### Films with (010) faces: ionisation energy, electron affinity and minimum direct gap

The table that follows gathers 8 films with (010) faces together with their ionisation energy, electron affinity and minimum direct gap. The values are not measured but calculated, with PBE+D4 as implemented in CP2K 2026.2. The geometries come from an earlier relaxation with PBEsol.

```
crystal          crystal structure    film  ionisation energy (eV)  electron affinity (eV)  minimum direct gap (eV)
CsCNO(010)                    Pnma   9.6 Å                     5.5                     1.0                      4.5
Cs2BrClO6(010)                  Cm   9.6 Å                     6.5                     2.3                      4.2
KLaC2O6(010)                    Cm   5.2 Å                     6.2                     2.1                      4.2
Si2N2O(010)                 Cmc2_1   8.3 Å                     6.6                     3.6                      3.1
Al2In3As4N(010)                R3m   4.0 Å                     5.4                     3.7                      1.7
Al2InAs2P(010)                  Cm   8.1 Å                     5.3                     4.0                      1.5
AlGa3Sb4(010)                   Cm   4.3 Å                     4.9                     3.8                      1.4
Au2S3(010)                    Fdd2  10.6 Å                     5.2                     4.9                      0.4
```

I find that electron affinity and minimum direct gap tend to move in opposite directions: where the electron affinity is larger, the minimum direct gap is usually smaller. A counterexample: Al2InAs2P(010) (electron affinity 4.0 eV, minimum direct gap 1.5 eV) and AlGa3Sb4(010) (electron affinity 3.8 eV, minimum direct gap 1.4 eV). The electron affinity of Al2InAs2P(010) is larger, yet its minimum direct gap is larger. No crystal in the table exceeds Au2S3(010) in electron affinity (4.9 eV), and none falls below CsCNO(010) (1.0 eV). The 4 crystals that contain oxygen have a mean electron affinity of 2.2 eV, the others one of 4.1 eV.